## Results for crystals of space group P-3m1 that contain fluorine: density, volume per atom and formation energy

For 9 crystals of space group P-3m1 that contain fluorine, we calculated density, volume per atom and formation energy with PET-MAD-S 1.6 as implemented in UPET, and the results are collected below. The mean atomic mass simply comes from the formula and is not an output of the calculations.

| crystal | density (g/cm³) | mean atomic mass (u) | volume per atom (Å³) | formation energy (eV/atom) |
|---|---|---|---|---|
| Ag2PtF6 | 7.5 | 58.31 | 12.8 | -1.4577 |
| KAgF2 | 4.6 | 46.24 | 16.6 | -1.9846 |
| Rb2PtF6 | 5.5 | 53.33 | 16.2 | -2.4151 |
| K2GeF6 | 3.5 | 29.42 | 13.9 | -3.0226 |
| Cs2SnF6 | 4.8 | 55.39 | 19.1 | -3.0317 |
| Cs2LiGaF6 | 4.5 | 45.65 | 16.9 | -3.1068 |
| Rb4TaGaF12 | 4.5 | 45.58 | 17.0 | -3.2699 |
| Rb2ZrF6 | 4.0 | 41.79 | 17.2 | -3.7086 |
| Cs2HfF6 | 5.3 | 62.03 | 19.3 | -3.7374 |

For most of these crystals, a larger volume per atom goes along with a lower formation energy. The tendency does not hold for KAgF2 and K2GeF6. The volume per atom is 16.6 Å³ for KAgF2 and 13.9 Å³ for K2GeF6, while the formation energy is -1.9846 eV/atom and -3.0226 eV/atom respectively, so the formation energy of KAgF2 is higher.

Rb4TaGaF12 and Cs2SnF6 form one more exception. Although Cs2SnF6 has the larger volume per atom (19.1 Å³, compared with 17.0 Å³ for Rb4TaGaF12), the formation energy of Cs2SnF6 is higher, at -3.0317 eV/atom against -3.2699 eV/atom. If we split the table, the 3 crystals that contain caesium average 18.4 Å³ in volume per atom, the remaining ones 15.6 Å³.